We calculated the band gap and effective electron mass of 6 crystals of space group P3m1 that contain nitrogen. The method was PBEsol, and the program was the unnamed code.

| crystal | band gap (eV) | electron mass (mₑ) |
|---|---|---|
| Sc4AlBN6 | 2.0 | 0.383 |
| CaTiN2 | 1.6 | 2.130 |
| AlInBN3 | 1.0 | 0.258 |
| YSc4BN6 | 1.0 | 0.394 |
| Ga3InN4 | 0.7 | 0.109 |
| ScIn3N4 | 0.6 | 0.109 |

There is a tendency for band gap and effective electron mass to move in the same direction. Crystals with a larger band gap mostly show a larger effective electron mass. Compare Sc4AlBN6 with CaTiN2. The band gap is 2.0 eV for Sc4AlBN6 and 1.6 eV for CaTiN2. The effective electron mass, however, is 0.383 mₑ for Sc4AlBN6 and 2.130 mₑ for CaTiN2, so that of Sc4AlBN6 is smaller. The band gap of Sc4AlBN6 is the largest in this set, at 2.0 eV. At the other end, ScIn3N4 has a band gap of 0.6 eV.